With PET-OMat-S in UPET, the mean nearest-neighbour distance and minimum optical phonon frequency were calculated for 19 crystals of space group P3m1. The results are listed in the table.

```
crystal       mean nearest-neighbour distance (Å)  min. optical phonon at Γ (cm⁻¹)
WGeC2                                       2.014                               94
AlGa2AsN2                                   2.024                               87
Y2AlInN4                                    2.105                               56
TaVCN                                       2.145                              195
ZrTiWN3                                     2.176                              106
Al2In4P3N3                                  2.211                               28
TiTa4NbC6                                   2.221                               72
Ga5BP6                                      2.272                               53
Zn3CdS4                                     2.378                               44
Al2AsP                                      2.413                               86
Al6CoNi3                                    2.432                              109
YAlP2                                       2.465                               47
CoNiPd                                      2.505                               93
Fe2CoPd                                     2.534                              -53
Ga3In3Sb2As4                                2.620                               26
Ge5Pb3                                      2.629                               18
MgCd2Te2Se                                  2.736                               27
K2CuBr2Cl                                   2.956                              -56
Li3Mg5                                      3.074                               47
```

At the top of the range in mean nearest-neighbour distance stands Li3Mg5, with 3.074 Å. At the bottom stands WGeC2, with 2.014 Å. A tendency is seen between minimum optical phonon frequency and mean nearest-neighbour distance. Where the minimum optical phonon frequency is higher, the mean nearest-neighbour distance is mostly smaller. One exception is Al6CoNi3 compared with Y2AlInN4: Al6CoNi3 has the higher minimum optical phonon frequency of the two (109 cm⁻¹ against 56 cm⁻¹), yet its mean nearest-neighbour distance is larger (2.432 Å against 2.105 Å). WGeC2 and CoNiPd have nearly the same minimum optical phonon frequency: 94 cm⁻¹ and 93 cm⁻¹. Their mean nearest-neighbour distance differs clearly, 2.014 Å against 2.505 Å.

Negative values in the table stand for imaginary frequencies. Where such a value appears, the structure is not stable in the form given.